A look at Debye temperature, volume per atom and bulk modulus in crystals of 5 elements

For 8 crystals of 5 elements, the Debye temperature, volume per atom and bulk modulus shown below come from calculations with PET-MAD-S 1.6, run in UPET.

```
crystal,structure,elastic Debye temperature (K),volume per atom (Å³),bulk modulus (GPa)
CsRbNaScF6,P4/nmm,314.94,16.39,42.10
CsRbNaScF6,P4_2/mmc,312.67,16.41,42.06
ZrTiTa2Si3Ge,Pm,396.56,16.53,147.52
GaIn4BAs3P3,Cm,311.79,23.19,68.89
CuAgHgSnSe4,I-4,179.72,26.41,52.09
AlGaInSb2P,C222_1,270.70,27.74,54.28
CaMgZn2Sn2Se8,C2,179.21,28.72,27.98
LiCuHgPbTe4,I-4,130.91,32.54,33.31
```

Where the volume per atom is larger, the Debye temperature is mostly lower. The tendency has exceptions, among them ZrTiTa2Si3Ge and CsRbNaScF6 (P4/nmm). Although the volume per atom of ZrTiTa2Si3Ge is larger, at 16.53 Å³ against 16.39 Å³, its Debye temperature is higher: 396.56 K against 314.94 K. Looking at Debye temperature alone, ZrTiTa2Si3Ge leads with 396.56 K, and LiCuHgPbTe4 trails with 130.91 K.

A word of caution: calculations like these do not show that each crystal can be made, and some have never existed outside of paper.